Here are 12 crystals of four elements with their band gaps, calculated with r2SCAN+D3(BJ) using GPAW 26.7.0. The crystal structures were relaxed with PBE before these calculations. As for the mean atomic mass, that is taken from the formula rather than calculated.

| crystal | mean atomic mass (u) | band gap (eV) |
|---|---|---|
| K2SnH6O6 (R-3) | 19.93 | 4.3 |
| Al3Ga2As3P2 (Imm2) | 50.71 | 1.7 |
| Al2In4As3P3 (P3m1) | 69.24 | 0.9 |
| K4LiInF8 (C2/m) | 30.72 | 4.8 |
| Al5GaAs5P (Pm) | 50.85 | 1.7 |
| MgZnCdSe3 (P3m1) | 73.17 | 1.5 |
| Ba2CuTeO2 (P4/mmm) | 82.97 | 0.0 |
| Al6Sb2AsP3 (C2) | 47.77 | 1.1 |
| BaGaAgF6 (P312) | 47.66 | 3.1 |
| Al4Ga4As3P5 (Cm) | 47.90 | 1.7 |
| AlGaIn2S6 (P-6m2) | 51.87 | 0.6 |
| MgZn2CdO4 (Amm2) | 41.43 | 1.1 |

The largest band gap belongs to K4LiInF8 (4.8 eV), while Ba2CuTeO2 has the smallest (0.0 eV). There is a tendency for a larger band gap to come with a lower mean atomic mass. Al3Ga2As3P2 doesn't follow this. Its band gap is larger than that of MgZn2CdO4 (1.7 eV against 1.1 eV), yet its mean atomic mass, 50.71 u, is higher than the 41.43 u of MgZn2CdO4.